Crystals with the zinc-blende structure: mean nearest-neighbour distance and formation energy

Calculations with PET-MAD-S 1.6 in UPET 0.3.1 gave the mean nearest-neighbour distance and formation energy shown here for 11 crystals with the zinc-blende structure. Unlike the other quantities, the mean atomic mass requires no calculation beyond the formula.

| crystal | mean nearest-neighbour distance (Å) | formation energy (eV/atom) | mean atomic mass (u) |
|---|---|---|---|
| CuCl | 2.32 | −0.5534 | 49 |
| ZnS | 2.33 | −1.0248 | 49 |
| TiSi | 2.50 | 0.6825 | 38 |
| CdS | 2.54 | −0.8270 | 72 |
| LuS | 2.55 | −1.6078 | 104 |
| HgS | 2.57 | −0.2267 | 116 |
| ZrSi | 2.61 | 0.4297 | 60 |
| InSi | 2.62 | 0.4862 | 71 |
| GeTe | 2.91 | 0.2274 | 100 |
| BiSb | 3.08 | 0.3545 | 165 |
| PbTe | 3.15 | −0.2629 | 167 |

The table shows a tendency for the mean nearest-neighbour distance to be larger in crystals whose mean atomic mass is higher. Against the trend, LuS, although its mean atomic mass (104 u) is higher than that of InSi (71 u), has a mean nearest-neighbour distance of 2.55 Å, which is smaller than the 2.62 Å of InSi. The mean nearest-neighbour distance is largest for PbTe (3.15 Å) and smallest for CuCl (2.32 Å). The values ZnS 2.33 Å, CdS 2.54 Å, HgS 2.57 Å show a rise in mean nearest-neighbour distance with each step down the group.